### Calculated work function and density of states near the Fermi level of films that contain silicon

We calculated the work function and density of states near the Fermi level of 9 films that contain silicon with LDA, using CP2K, and the results are collected in the following table. Structural relaxation had been carried out beforehand using PBEsol.

| crystal | crystal structure | film | work function (eV) | DOS within 0.2 eV of the Fermi level (states/eV per atom) |
|---|---|---|---|---|
| Si3C(11-20) | R3m | 4.9 Å | 5.16 | 0.355 |
| Si7C(11-20) | R3m | 5.5 Å | 5.06 | 0.239 |
| MoSi2(001) | I4/mmm | 11.7 Å | 4.67 | 0.347 |
| TiVSi2Ge2(100) | C2 | 8.3 Å | 4.52 | 0.653 |
| Ni2SiGe(010) | Pmc2_1 | 16.9 Å | 4.48 | 0.427 |
| Si9C(100) | Imm2 | 5.5 Å | 4.48 | 0.229 |
| ZrTiSi2(010) | Pmc2_1 | 15.4 Å | 3.99 | 0.620 |
| Zr2Si(100) | I4/mcm | 13.1 Å | 3.13 | 0.730 |
| LaCoSi(100) | P4/nmm | 6.0 Å | 3.13 | 0.885 |

The highest density of states near the Fermi level in the table is that of LaCoSi(100), at 0.885 states/eV per atom, whereas Si9C(100), at 0.229 states/eV per atom, has the lowest. The density of states near the Fermi level tends to be lower where the work function is larger, although the trend is not strict. Not all crystals follow this pattern. The work function is larger for Si3C(11-20) (5.16 eV) than for Si9C(100) (4.48 eV), whereas the density of states near the Fermi level of Si3C(11-20) (0.355 states/eV per atom) is higher than that of Si9C(100) (0.229 states/eV per atom). The work function of TiVSi2Ge2(100) (4.52 eV) is close to that of Si9C(100) (4.48 eV), whereas the density of states near the Fermi level is clearly different, 0.653 states/eV per atom against 0.229 states/eV per atom.